The lattice thermal conductivity at 300 K and Poisson's ratio of crystals that contain phosphorus

The values in the table below are the lattice thermal conductivity at 300 K and Poisson's ratio of 6 crystals that contain phosphorus, calculated with PET-OMAD-S using UPET 0.3.1.

<table>
<tr><th>crystal</th><th>structure</th><th>lattice thermal conductivity at 300 K (W/(m K))</th><th>Poisson's ratio</th></tr>
<tr><td>BP</td><td>zinc blende</td><td>449</td><td>0.17</td></tr>
<tr><td>Al3As2P</td><td>I-4m2</td><td>41</td><td>0.28</td></tr>
<tr><td>Al2InSbP2</td><td>I-4m2</td><td>23</td><td>0.29</td></tr>
<tr><td>Ga2In4As3P3</td><td>P3m1</td><td>13</td><td>0.29</td></tr>
<tr><td>In6SbAs4P</td><td>P3m1</td><td>7</td><td>0.33</td></tr>
<tr><td>K4BeP2</td><td>R-3m</td><td>1</td><td>0.35</td></tr>
</table>

The highest Poisson's ratio belongs to K4BeP2 and the lowest Poisson's ratio belongs to BP, with values of 0.35 and 0.17. The lattice thermal conductivity at 300 K and the Poisson's ratio broadly run against each other here, so that a higher lattice thermal conductivity at 300 K usually comes with a lower Poisson's ratio.